Calculated c-axis phonon-limited resistivity at 300 K and electron mean free path at 300 K of crystals that contain indium

Calculations with PBEsol in the unnamed code provided the c-axis phonon-limited resistivity at 300 K and electron mean free path at 300 K of the 17 crystals that contain indium listed here.

```
crystal	structure	c-axis phonon-limited resistivity at 300 K (μΩ cm)	electron mean free path at 300 K (nm)
InCd2N	R-3m	60	5
ZrInN2	P4/nmm	107	12
InCu2Sn	P-6m2	8	16
InAg	WC type	11	11
Li3In2	R-3m	16	15
InCu2Sb	P-6m2	10	17
In3Pt2	P-3m1	15	19
In2Au2SnSb	P-4m2	20	7
InAu2Pd	P4/mmm	16	8
In4NiPd	P4/mmm	7	16
In3Au2	P-3m1	19	7
In2Ir	P4/mmm	9	16
Ta3In	P4/mmm	43	7
InAg3	I4/mmm	5	19
Ti2InN	R3m	71	6
InNi3Sn2	P6/mmm	4	20
InAuPtSn	P3m1	23	11
```

- InNi3Sn2 shows the longest electron mean free path at 300 K in the table, 20 nm, while InCd2N shows the shortest, 5 nm.
- Crystals with a higher c-axis phonon-limited resistivity at 300 K mostly have a shorter electron mean free path at 300 K.
- The tendency fails for ZrInN2 and In2Au2SnSb. Although ZrInN2 has the higher c-axis phonon-limited resistivity at 300 K, 107 μΩ cm against 20 μΩ cm, its electron mean free path at 300 K of 12 nm is longer than the 7 nm of In2Au2SnSb.
- Averaged over the 3 crystals that contain nitrogen, the electron mean free path at 300 K is 8 nm, compared with 14 nm for the rest.